### Computed volume per atom and density of selected crystals that contain bismuth

The volume per atom and density in this table were calculated for 8 crystals that contain bismuth with PBEsol+D4. The calculations were run in VASP. The mean atomic mass is not a result of the calculations but follows directly from the formula.

| crystal | structure | volume per atom (Å³) | mean atomic mass (u) | density (g/cm³) |
|---|---|---|---|---|
| Bi2Se3 | R-3m | 27.09 | 131.0 | 8.03 |
| PdBi2 | C2/m | 24.10 | 174.8 | 12.04 |
| BiClO | P4/nmm | 17.89 | 86.8 | 8.06 |
| BiTe | rock salt | 32.02 | 168.3 | 8.73 |
| BiTe | R-3m | 30.88 | 168.3 | 9.05 |
| TlBi2 | P6/mmm | 29.65 | 207.4 | 11.62 |
| Cs2AgBiBr6 | Fm-3m | 34.18 | 106.2 | 5.16 |
| BiS | CsCl type | 21.57 | 120.5 | 9.28 |

In general, the mean atomic mass tends to be higher where the density is higher, though not in every case. For BiS (density 9.28 g/cm³, mean atomic mass 120.5 u) and BiTe (rock salt) (density 8.73 g/cm³, mean atomic mass 168.3 u), the tendency fails: the higher density belongs to BiS, yet its mean atomic mass is lower. The lower density of BiTe (rock salt) compared with BiS comes from its volume per atom, 32.02 Å³ against 21.57 Å³. This outweighs the heavier atoms of BiTe (rock salt), since density is simply mean atomic mass over volume per atom. The density is highest for PdBi2 and lowest for Cs2AgBiBr6, with values of 12.04 g/cm³ and 5.16 g/cm³.